**Calculated gap between filled and empty levels and outward shift of the neighbours of point defects in crystals that contain tin**

The values in the table come from PBEsol calculations in GPAW 26.7.0 and give the gap between filled and empty levels and outward shift of the neighbours of 10 point defects in crystals that contain tin.

```
crystal	crystal structure	defect	gap between filled and empty levels (eV)	mean outward shift of neighbours (Å)
Si2SnC3	I-4m2	C-on-Sn antisite, cell of 30 atoms	1.23	-0.44
SnSb2Te2S2	–	S-on-Te antisite (next to 3 Sb), sheet, cell of 28 atoms	0.31	-0.05
Si7Ge7Sn2	C2	Sn-on-Si antisite (next to 1 Ge and 3 Si), cell of 32 atoms	0.30	0.17
SiGe2Sn	I-42d	Ge-on-Sn antisite, −3% biaxial strain in the (001) plane, cell of 32 atoms	0.07	-0.12
Si4Ge3Sn	P3m1	Si-on-Sn antisite, cell of 32 atoms	0.04	-0.16
SiGe4Sn	Imm2	Ge-on-Si antisite, cell of 30 atoms	0.03	0.04
Hf2Sn2SeS7	Cm	S vacancy (site 4 of 5), cell of 23 atoms	0.00	0.24
Ge5Sn3	P3m1	Sn vacancy (site 3 of 3), cell of 31 atoms	0.00	-0.54
SiGe4Sn3	P3m1	Ge vacancy (site 2 of 4), cell of 31 atoms	0.00	-0.50
Si5Sn3	P-43m	Si vacancy (next to 1 Si and 3 Sn), cell of 31 atoms	0.00	-0.26
```

Across the table, the gap between filled and empty levels gives no clear indication of the outward shift of the neighbours.